**Calculated formation energy, mean nearest-neighbour distance and band gap of crystals of space group P1**

Below you will find 9 crystals of space group P1. Their formation energy, mean nearest-neighbour distance and band gap were computed with WC in SIESTA.

```
crystal,formation energy (eV/atom),mean nearest-neighbour distance (Å),band gap (eV)
TaNbGeSe,-0.4380,2.615,0.00
Zn4Si2GeSnN8,-0.6453,1.863,1.95
ZnCd2HgS4,-0.6729,2.415,0.99
Ba4Se3S5,-1.5752,2.582,0.75
Ba4SeS7,-1.6191,2.509,1.02
Li3AlGa2S3O3,-1.6384,2.033,2.29
KNaGa2O4,-1.9465,2.134,2.88
Li3AlGa2SO5,-2.0474,1.990,2.94
ScInSiGeO7,-2.4920,1.771,3.17
```

Crystals with a higher formation energy tend to have a smaller band gap, though not in every case. An example that breaks the pattern: Zn4Si2GeSnN8 (formation energy -0.6453 eV/atom, band gap 1.95 eV) and Ba4Se3S5 (formation energy -1.5752 eV/atom, band gap 0.75 eV). Although the formation energy of Zn4Si2GeSnN8 is higher, its band gap is larger. The formation energy of Ba4SeS7 (-1.6191 eV/atom) is very close to that of Li3AlGa2S3O3 (-1.6384 eV/atom). Their band gap, 1.02 eV and 2.29 eV, is clearly different.

A calculated crystal is not always one that can be made. Some of the crystals here exist only on paper, and calculations like these cannot settle the question.